# Band gap, electron affinity and ionisation energy for a set of single layers that contain oxygen

For this report I calculated the band gap, electron affinity and ionisation energy of 13 single layers that contain oxygen, using r2SCAN in GPAW, and the results are gathered in the table below. All structures had first been relaxed with PBEsol, and these relaxed structures were then used for the calculations.

| crystal | band gap (eV) | electron affinity (eV) | ionisation energy (eV) |
|---|---|---|---|
| MoO2 | 1.1 | 5.84 | 6.94 |
| ZnO | 1.1 | 3.07 | 4.21 |
| GaClO | 1.8 | 6.67 | 8.42 |
| SbBrO | 2.1 | 4.80 | 6.86 |
| GeO | 2.6 | 3.25 | 5.88 |
| GeSn3O4 | 3.2 | 2.56 | 5.74 |
| BiClO | 3.2 | 4.39 | 7.60 |
| InClO | 3.4 | 4.66 | 8.02 |
| SnO | 3.4 | 2.37 | 5.79 |
| GeSnO4 | 3.5 | 5.30 | 8.83 |
| MgTiO3 | 4.0 | 1.44 | 5.45 |
| Na2SnH6O6 | 4.7 | 1.60 | 6.34 |
| YClO | 5.7 | 1.87 | 7.56 |

Crystals whose ionisation energy is higher mostly turn out to have a larger electron affinity as well. One exception concerns Na2SnH6O6 and ZnO. The ionisation energy is higher for Na2SnH6O6 (6.34 eV) than for ZnO (4.21 eV), while the electron affinity of Na2SnH6O6, at 1.60 eV, is smaller than that of ZnO, at 3.07 eV. If the table is split into the 4 crystals that contain chlorine and the remainder, the mean ionisation energy is 7.90 eV for the first group and 6.23 eV for the second.